The table lists the elastic constant C33, heat capacity at 300 K, basal-plane thermal expansion coefficient at 300 K and entropy at 298 K of 20 crystals of space group P4/nmm, calculated with PET-OMAD-S in UPET 0.3.1.

| crystal | C33 (GPa) | isobaric heat capacity at 300 K (J/(K·mol of atoms)) | basal-plane thermal expansion coefficient at 300 K (×10⁻⁶/K) | entropy at 298 K (J/(K·mol of atoms)) |
|---|---|---|---|---|
| KCdSb | 34.38 | 25 | 31.70 | 47.17 |
| KNaTe | 27.18 | 25 | 35.08 | 45.39 |
| CsLiSe | 27.70 | 24 | 32.26 | 40.13 |
| KMgSb | 35.36 | 25 | 24.52 | 39.83 |
| RbLiSe | 33.88 | 24 | 35.67 | 37.93 |
| NaZnAs | 64.78 | 25 | 31.88 | 37.38 |
| NaMgAs | 59.97 | 25 | 36.62 | 34.72 |
| HfGeSe | 193.10 | 24 | 10.65 | 34.36 |
| NaLiSe | 53.64 | 24 | 24.60 | 31.62 |
| KLiS | 44.39 | 23 | 28.98 | 29.44 |
| NaAlSi | 55.57 | 23 | 17.44 | 28.64 |
| LiBeSb | 61.87 | 23 | 20.70 | 27.64 |
| TaSiAs | 311.07 | 23 | 8.85 | 27.23 |
| NaLiS | 68.35 | 23 | 23.04 | 26.27 |
| HfSiS | 234.86 | 22 | 8.39 | 25.68 |
| TiSiSe | 152.16 | 23 | 11.75 | 24.95 |
| HfSiO | 438.87 | 22 | 14.02 | 23.89 |
| ZrSiS | 216.25 | 22 | 9.09 | 23.24 |
| LiBeAs | 95.57 | 21 | 18.82 | 22.68 |
| LiBeP | 119.27 | 20 | 18.08 | 17.62 |

The elastic constant C33 ranges from 27.18 GPa for KNaTe to 438.87 GPa for HfSiO. Crystals with a higher elastic constant C33 mostly have a smaller basal-plane thermal expansion coefficient at 300 K.

NaMgAs and KCdSb go against this tendency: NaMgAs has the higher elastic constant C33 (59.97 GPa against 34.38 GPa), yet its basal-plane thermal expansion coefficient at 300 K is larger (36.62 ×10⁻⁶/K against 31.70 ×10⁻⁶/K). Averaged over the 3 crystals that contain hafnium, the elastic constant C33 is 288.94 GPa. The remaining crystals average 85.96 GPa.